# Density and volume per atom across a set of crystals of space group P4/mmm

None of the values in this table are measured. The density and volume per atom of these 7 crystals of space group P4/mmm come from PBE calculations carried out in the unnamed plane-wave code. The mean atomic mass follows from the formula of each crystal and was not calculated.

```
crystal	mean atomic mass (u)	density (g/cm³)	volume per atom (Å³)
Ge5Sn	80	6.48	20.6
ScGaTeSe2	80	4.03	33.0
MgCdSe	72	4.03	29.6
Zn4S	59	4.97	19.6
Al3Co2Ru	50	6.74	12.3
Be3ReH	43	6.94	10.2
ZrAl3N4	29	4.86	9.8
```

As a rule, the crystals with a higher mean atomic mass also have a larger volume per atom, though the rule is not strict. A counterexample is Ge5Sn, which has a higher mean atomic mass than MgCdSe (80 u against 72 u) and still a volume per atom that is smaller (20.6 Å³ against 29.6 Å³). Of all the crystals listed, ScGaTeSe2 has the largest volume per atom (33.0 Å³) and ZrAl3N4 the smallest (9.8 Å³).